### Table of phosphorus-doped crystals that contain oxygen: maximum atomic spin moment and gap between filled and empty levels

With r2SCAN+rVV10 in the unnamed code, the maximum atomic spin moment and gap between filled and empty levels were calculated for 10 phosphorus-doped crystals that contain oxygen. The results are listed in the table.

```
crystal   crystal structure                     defect  max. spin moment of an atom (μB)  gap between filled and empty levels (eV)
BiFeO3                  R3c  P-doped, cell of 40 atoms                             3.895                                     1.783
Y2O3                  P-3m1  P-doped, cell of 45 atoms                             0.556                                     0.597
Ca2SnO4                Pbam  P-doped, cell of 28 atoms                             0.520                                     0.710
LiNbO3                  R-3  P-doped, cell of 40 atoms                             0.434                                     1.239
CaTiO3                 Pnma  P-doped, cell of 40 atoms                             0.425                                     0.664
Sc2O3                  C2/m  P-doped, cell of 45 atoms                             0.413                                     0.676
ZrO2               I4_1/amd  P-doped, cell of 30 atoms                             0.399                                     1.201
Sc2Ge2O7               C2/m  P-doped, cell of 33 atoms                             0.387                                     1.237
TiZnO3                  R3c  P-doped, cell of 40 atoms                             0.379                                     1.044
YVO4                 I4_1/a  P-doped, cell of 24 atoms                             0.367                                     0.738
```

At the top of the range in maximum atomic spin moment stands P-doped BiFeO3, with 3.895 μB. At the bottom stands P-doped YVO4, with 0.367 μB. No clear tendency links the maximum atomic spin moment to the gap between filled and empty levels in these data.